Antimony-doped crystals that contain tellurium: distance to the site's neighbours and change in volume per atom

For 9 antimony-doped crystals that contain tellurium, the distance to the site's neighbours and change in volume per atom were computed at the PBEsol level with VASP. The table gives the results.

| crystal | crystal structure | defect | mean distance to neighbours (Å) | change in volume (%) |
|---|---|---|---|---|
| Ba2ZnTeO6 | Fm-3m | Sb-doped, cell of 40 atoms | 2.1432 | 4.15 |
| InAuTe2 | R3m | Sb-doped, cell of 28 atoms | 2.6436 | −0.17 |
| Cd4TeS3 | P3m1 | Sb-doped, cell of 32 atoms | 2.6935 | 1.64 |
| Hg4Te3Se | P-43m | Sb-doped, cell of 32 atoms | 2.7183 | 0.52 |
| MgHgTeSe | R3m | Sb-doped, cell of 32 atoms | 2.7309 | −0.52 |
| Ge2SnTe2Se | P3m1 | Sb-doped, cell of 24 atoms | 2.7657 | −1.46 |
| Ag2Te | P2_1/c | Sb-doped, cell of 24 atoms | 2.8698 | −0.83 |
| GeTe | R3m | Sb-doped, cell of 32 atoms | 2.9028 | −1.36 |
| InTe | I4/mcm | Sb-doped, cell of 32 atoms | 3.3952 | −2.04 |

The change in volume per atom and the distance to the site's neighbours tend to move in opposite directions. Where the change in volume per atom is larger, the distance to the site's neighbours is mostly smaller. An exception appears between Sb-doped Cd4TeS3 (change in volume per atom 1.64 %, distance to the site's neighbours 2.6935 Å) and Sb-doped InAuTe2 (change in volume per atom −0.17 %, distance to the site's neighbours 2.6436 Å). The change in volume per atom is larger for Sb-doped Cd4TeS3, but its distance to the site's neighbours is larger. Sb-doped Ba2ZnTeO6 reaches the largest change in volume per atom in the table (4.15 %), while Sb-doped InTe has the smallest (−2.04 %).